The table lists the ionisation energy, mean nearest-neighbour distance and band gap of 7 films with (010) faces, calculated with PBE in VASP.

```
crystal	crystal structure	film	ionisation energy (eV)	mean nearest-neighbour distance (Å)	band gap (eV)
TiO2(010)	Pbca	13.9 Å	7.741	1.880	2.26
Zn3HgS4(010)	Cm	3.9 Å	6.184	2.297	2.49
Y2ScNbO7(010)	Cm	9.6 Å	5.553	1.960	3.68
AlGa3AsP3(010)	Cm	7.9 Å	5.369	2.370	1.27
HfGeN2O(010)	Cc	6.2 Å	4.976	1.827	1.82
ScInN2(010)	Pmmn	6.9 Å	4.167	2.258	1.17
Sc3In2N5(010)	Immm	9.2 Å	3.999	2.241	1.27
```

The ionisation energy ranges from 3.999 eV for Sc3In2N5(010) to 7.741 eV for TiO2(010). Where the band gap is larger, the ionisation energy tends to be higher as well. An exception: Y2ScNbO7(010) has a larger band gap than TiO2(010) (3.68 eV against 2.26 eV), and still its ionisation energy of 5.553 eV is lower than that of TiO2(010), 7.741 eV. Averaged over the 3 crystals that contain nitrogen, the ionisation energy is 4.381 eV, against 6.212 eV for the others.